Single layers: ionisation energy, electron affinity and minimum direct gap

This table holds calculated ionisation energy, electron affinity and minimum direct gap for 11 single layers. The method is revTPSS, and the program is VASP. All crystal structures had first been relaxed with PBEsol.

```
crystal    ionisation energy (eV)  electron affinity (eV)  minimum direct gap (eV)
AgBr                        6.400                   4.436                      2.0
GaS                         6.357                   3.784                      3.0
BiSbS3                      6.315                   5.024                      1.7
Ti2SeS3                     6.271                   5.908                      0.4
GaSbS3                      5.956                   4.635                      1.9
ScBiTeSe2                   5.934                   5.037                      1.2
AuBr                        5.929                   5.521                      0.4
BiAsTeSe2                   5.569                   4.819                      1.0
GaTe                        5.378                   3.731                      2.2
CuBr                        5.224                   3.504                      1.8
FePS3                       5.058                   4.429                      0.7
```

Crystals with a larger electron affinity mostly have a smaller minimum direct gap. BiSbS3 and FePS3 break the pattern. The electron affinity of BiSbS3 is larger (5.024 eV against 4.429 eV), but its minimum direct gap is larger (1.7 eV against 0.7 eV). Mean minimum direct gap: 2.4 eV for the 3 crystals that contain gallium, 1.1 eV for the rest.